This table covers 9 tungsten-doped crystals. It shows maximum gap near the Fermi level and distance to the site's neighbours. These were computed with r2SCAN, using the unnamed code.

\begin{tabular}{lrrrr}
\hline
crystal & crystal structure & defect & max. gap near the Fermi level (eV) & mean distance to neighbours (Å) \\
\hline
Sr2ZnMoO6 & I4/m & W-doped, cell of 40 atoms & 2.6 & 1.92 \\
KNbO3 & Amm2 & W-doped, cell of 30 atoms & 1.9 & 1.94 \\
GaP & zinc blende & W-doped, cell of 32 atoms & 0.6 & 2.34 \\
MoPbO4 & I4\_1/a & W-doped, cell of 24 atoms & 3.0 & 1.79 \\
Nb2Cu3O8 & P-1 & W-doped, cell of 26 atoms & 1.0 & 1.95 \\
TaNbO5 & Immm & W-doped, cell of 28 atoms & 2.2 & 1.89 \\
SiC & P6\_3mc & W-doped, cell of 32 atoms & 1.4 & 2.03 \\
GaCuSe2 & I-42d & W-doped, cell of 40 atoms & 0.3 & 2.42 \\
CaMoO4 & I4\_1/a & W-doped, cell of 48 atoms & 3.8 & 1.79 \\
\hline
\end{tabular}

Sort the crystals by distance to the site's neighbours. The maximum gap near the Fermi level then mostly falls along the list. So a larger distance to the site's neighbours tends to go with a smaller maximum gap near the Fermi level. The tendency does not hold for W-doped Sr2ZnMoO6 and W-doped TaNbO5. The distance to the site's neighbours is 1.92 Å for W-doped Sr2ZnMoO6 and 1.89 Å for W-doped TaNbO5. The maximum gap near the Fermi level is 2.6 eV for W-doped Sr2ZnMoO6 and 2.2 eV for W-doped TaNbO5, so larger for W-doped Sr2ZnMoO6. For the 6 crystals that contain oxygen, the mean distance to the site's neighbours comes to 1.88 Å. For all other crystals, it comes to 2.26 Å.